Crystals of space group P2_1/m that contain oxygen: band gap, mean nearest-neighbour distance and density

Using VASP at the rev-vdW-DF2 level, we obtained the band gap, mean nearest-neighbour distance and density of 12 crystals of space group P2_1/m that contain oxygen, as listed below.

| crystal | band gap (eV) | mean nearest-neighbour distance (Å) | density (g/cm³) |
|---|---|---|---|
| Ge3SO6 | 3.0 | 1.72 | 4.10 |
| CrWO6 | 1.0 | 1.73 | 5.64 |
| CrReO6 | 0.0 | 1.74 | 5.88 |
| MoO3 | 1.8 | 1.77 | 4.69 |
| SbAsO4 | 3.0 | 1.77 | 4.86 |
| PdSeO3 | 1.0 | 1.81 | 5.14 |
| MoTeO6 | 0.0 | 1.84 | 5.33 |
| MoSnO5 | 2.3 | 1.88 | 5.52 |
| MgSnO2 | 1.8 | 2.04 | 4.49 |
| CdSnO2 | 0.6 | 2.14 | 6.30 |
| SrSnO2 | 1.7 | 2.16 | 4.92 |
| SnPb2O3 | 0.5 | 2.26 | 8.18 |

SbAsO4 and SrSnO2 have nearly the same density (4.86 g/cm³ and 4.92 g/cm³) but clearly different band gaps (3.0 eV and 1.7 eV). Crystals with a higher density tend to have a smaller band gap. Exceptions do occur. MoSnO5 has a higher density than SrSnO2 (5.52 g/cm³ against 4.92 g/cm³), yet its band gap is larger (2.3 eV against 1.7 eV).